Computed minimum optical phonon frequency, longitudinal speed of sound, maximum zone-centre phonon frequency without LO shift and elastic constant C44 for crystals of space group R3m that contain nitrogen

Listed below are the minimum optical phonon frequency, longitudinal speed of sound, maximum zone-centre phonon frequency without LO shift and elastic constant C44 of 11 crystals of space group R3m that contain nitrogen, as calculated with PET-OMAD-S in UPET 0.3.1.

| crystal | min. optical phonon at Γ (cm⁻¹) | longitudinal speed of sound (km/s) | max. phonon at Γ, no LO shift (cm⁻¹) | C44 (GPa) |
|---|---|---|---|---|
| Zr3Ta2Nb2N7 | 68.84 | 6.66 | 600.8 | 191 |
| Ga4InN5 | 65.63 | 6.63 | 707.3 | 71 |
| ZrTi4Nb3N8 | 76.40 | 8.11 | 613.4 | 189 |
| ZrSi4GeN8 | 127.06 | 10.03 | 905.4 | 172 |
| GaBN2 | 260.71 | 8.97 | 1057.4 | 137 |
| ZrHf2N4 | 71.22 | 6.40 | 796.0 | 109 |
| Y2Sc2InN5 | 86.69 | 7.42 | 604.2 | 99 |
| Ga5As2PN2 | 44.31 | 5.20 | 604.9 | 40 |
| YSc2InN4 | 102.30 | 7.51 | 623.0 | 98 |
| LiCSN | 103.36 | 4.42 | 2178.5 | 6 |
| AlGa4P4N | 56.09 | 6.09 | 577.1 | 42 |

A broad positive relation between longitudinal speed of sound and elastic constant C44 is seen: the crystals with a higher longitudinal speed of sound mostly show a higher elastic constant C44. The tendency does not hold for GaBN2 and Zr3Ta2Nb2N7. With a longitudinal speed of sound of 8.97 km/s, GaBN2 exceeds Zr3Ta2Nb2N7 (6.66 km/s), but its elastic constant C44, 137 GPa, is lower than that of Zr3Ta2Nb2N7, 191 GPa. YSc2InN4 and ZrHf2N4 likewise run counter to the trend, since for YSc2InN4 a higher longitudinal speed of sound (7.51 km/s versus 6.40 km/s) is accompanied by a lower elastic constant C44 (98 GPa versus 109 GPa). For Zr3Ta2Nb2N7 and Ga4InN5, the longitudinal speed of sound is almost identical (6.66 km/s against 6.63 km/s), whereas the elastic constant C44 differs clearly (191 GPa against 71 GPa).